# A table of maximum atomic spin moment, defect formation energy and outward shift of the neighbours for point defects in crystals that contain indium

In this section we turn to 6 point defects in crystals that contain indium, whose maximum atomic spin moment, defect formation energy and outward shift of the neighbours were calculated with PBE using VASP and are set out in the table below.

```
crystal    crystal structure                                                                       defect  max. spin moment of an atom (μB)  defect formation energy (eV)  mean outward shift of neighbours (Å)
Ga3InN4               P6_3mc                                                 Ga vacancy, cell of 31 atoms                               0.5                           6.7                                  0.23
MnInNi2              Heusler                                          Ni-on-Mn antisite, cell of 32 atoms                               3.6                           0.3                                 -0.01
Al4GaInN6               P3m1                                    N vacancy (site 1 of 6), cell of 35 atoms                               0.1                           1.3                                 -0.02
InCuO2                  R-3m  Cu-on-In antisite, −2% biaxial strain in the (0001) plane, cell of 28 atoms                               0.7                           2.6                                 -0.08
AlInCdO4                 R3m                                                 Cd vacancy, cell of 27 atoms                               0.3                           4.5                                  0.04
GaInN2                  P3m1                                   In vacancy (site 2 of 3), cell of 35 atoms                               0.5                           5.9                                  0.12
```

The defect formation energies range from 0.3 eV for the Ni-on-Mn antisite in MnInNi2 up to 6.7 eV for the Ga vacancy in Ga3InN4. The outward shift of the neighbours broadly follows the defect formation energy, so that crystals whose defect formation energy is higher tend to have an outward shift of the neighbours that is larger too. A departure from this tendency is seen for the Cu-on-In antisite in InCuO2 and the Ni-on-Mn antisite in MnInNi2. Of the two, the Cu-on-In antisite in InCuO2 has the higher defect formation energy, 2.6 eV compared with 0.3 eV, whereas its outward shift of the neighbours, -0.08 Å, is smaller than the -0.01 Å of the Ni-on-Mn antisite in MnInNi2. Averaged over the 3 crystals that contain gallium, the defect formation energy comes to 4.6 eV, compared with 2.5 eV for the remainder. The energies of the defects, all of them neutral, are stated for atoms exchanged with the pure elements.